Computed defect formation energy and maximum gap near the Fermi level of point defects in crystals that contain nitrogen

For 12 point defects in crystals that contain nitrogen, the following table gives the defect formation energy and maximum gap near the Fermi level. These values come from calculations with r2SCAN, carried out in the unnamed plane-wave code.

```
crystal,crystal structure,defect,defect formation energy (eV),max. gap near the Fermi level (eV)
Sc3AlN4,Cmmm,"N vacancy (next to 1 Al and 5 Sc), cell of 31 atoms",4.1,0.33
Sc4AlN5,R-3m,"O interstitial, cell of 41 atoms",0.8,0.44
Al2In5P5N2,Imm2,"P-on-N antisite (next to 2 Al and 2 In), cell of 28 atoms",-0.7,0.51
AlGaIn2N4,P3m1,"In vacancy (site 1 of 2), cell of 31 atoms",6.0,0.51
Ba2ZnAsN,P2_1/m,"N interstitial, cell of 31 atoms",0.7,0.62
Sc3AlIn2N6,P31m,"N interstitial, cell of 37 atoms",3.4,0.65
Sc3Al2InN6,P3m1,"N vacancy (site 4 of 6), cell of 47 atoms",2.4,0.70
Mg2SiSnN4,Pc,"N vacancy (site 1 of 4), cell of 31 atoms",5.1,1.17
Al3BN4,Cmc2_1,"Al interstitial, cell of 33 atoms",5.9,1.50
BC2N,P222_1,"N interstitial, −0.8% biaxial strain in the (010) plane, cell of 65 atoms",8.2,1.99
Si2Ge3SnN8,Pm,"Sn-on-Si antisite (site 2 of 2), cell of 42 atoms",3.9,2.65
Si3Ge3N8,Cc,"Si-on-Ge antisite (site 2 of 3), cell of 28 atoms",-2.5,3.98
```

For this set of crystals, the maximum gap near the Fermi level and the defect formation energy vary largely independently of one another. The N interstitial in BC2N stands out with a defect formation energy of 8.2 eV, the highest in the table, while the defect formation energy of the Si-on-Ge antisite in Si3Ge3N8, at −2.5 eV, is the lowest. These are neutral defects, and their energies are stated for the exchange of atoms with the pure elements.